## Summary of computed electronic permittivities for crystals that contain magnesium

For 16 crystals that contain magnesium, the electronic permittivities were calculated with r2SCAN using the unnamed plane-wave code. The results are given in the table below. The values of mean atomic mass were taken from the formulas and were not part of the computed results.

| crystal | electronic relative permittivity | mean atomic mass (u) |
|---|---|---|
| MgH2 (Pbcn) | 3.7 | 8.8 |
| Na2MgC2O6 (R-3) | 2.4 | 17.3 |
| CaMgC4 (Cmmm) | 3.6 | 18.7 |
| MgO (wurtzite) | 2.8 | 20.2 |
| MgF2 (rutile) | 2.0 | 20.8 |
| MgF2 (P4_2/mnm) | 2.0 | 20.8 |
| MgTiO3 (cubic perovskite) | 5.6 | 24.0 |
| Mg5Zn2O7 (C2/m) | 3.4 | 26.0 |
| MgS (P3m1) | 3.8 | 28.2 |
| MgZnO2 (C2/m) | 3.8 | 30.4 |
| MgSnO3 (Cmcm) | 3.8 | 38.2 |
| Li2MgSiSe3S (Cm) | 4.4 | 41.9 |
| MgSe (NiAs type) | 5.8 | 51.6 |
| CaMg5Se6 (Cm) | 4.2 | 53.0 |
| MgBe3Te4 (P-43m) | 6.4 | 70.2 |
| Ca2MgTe3 (Cc) | 4.3 | 81.2 |

- Grouping the crystals showed that the 3 that contain selenium had an average electronic permittivity of 4.8, while the remaining ones had an average of 3.7.
- On the whole, the electronic permittivity and the mean atomic mass rose together: crystals whose electronic permittivity was higher mostly also had a higher mean atomic mass.
- An exception was MgH2, whose electronic permittivity of 3.7 exceeded the 2.0 of MgF2 (rutile), while its mean atomic mass of 8.8 u was lower than the 20.8 u of MgF2 (rutile).